### Calculated maximum zone-centre phonon frequency without LO shift, Poisson's ratio, elastic constant C44 and elastic constant C12 for crystals of space group P-3m1

For 13 crystals of space group P-3m1, the maximum zone-centre phonon frequency without LO shift, Poisson's ratio, elastic constant C44 and elastic constant C12 were calculated with MACE-MPA-0, using MACE, and are listed in the table.

| crystal | max. phonon at Γ, no LO shift (cm⁻¹) | Poisson's ratio | C44 (GPa) | C12 (GPa) |
|---|---|---|---|---|
| Ga3Ag2 | 152.7 | 0.4589 | 4.1 | 55.3 |
| HfV2O6 | 543.5 | 0.3561 | 132.9 | 171.4 |
| GaInCu2O4 | 658.0 | 0.3475 | 27.3 | 83.6 |
| Zr2GeO6 | 582.9 | 0.3467 | 160.2 | 161.9 |
| Hf2NbO6 | 595.0 | 0.3344 | 166.7 | 180.4 |
| CoAuSn2 | 197.2 | 0.3242 | 40.2 | 75.1 |
| CrMo3C2N2 | 610.7 | 0.3167 | 134.4 | 248.8 |
| Hf4Cr2BN | 391.3 | 0.3130 | 35.7 | 84.2 |
| ZnNiBi2 | 160.8 | 0.3053 | 35.6 | 43.8 |
| ScGa2InO6 | 635.6 | 0.3050 | 96.2 | 132.7 |
| NiRh2 | 248.3 | 0.2913 | 109.1 | 170.0 |
| Zr2HfN3 | 480.9 | 0.2857 | 152.1 | 163.6 |
| Mg2PbS3 | 347.2 | 0.2636 | 41.6 | 42.8 |

Of all entries, Mg2PbS3 shows the lowest Poisson's ratio, 0.2636, while Ga3Ag2 shows the highest, 0.4589. There is no clear connection between the Poisson's ratio and the elastic constant C44 of these crystals. A similar Poisson's ratio does not mean a similar elastic constant C44. For CrMo3C2N2 and Hf4Cr2BN, the Poisson's ratio is 0.3167 and 0.3130, while the elastic constant C44 is 134.4 GPa and 35.7 GPa.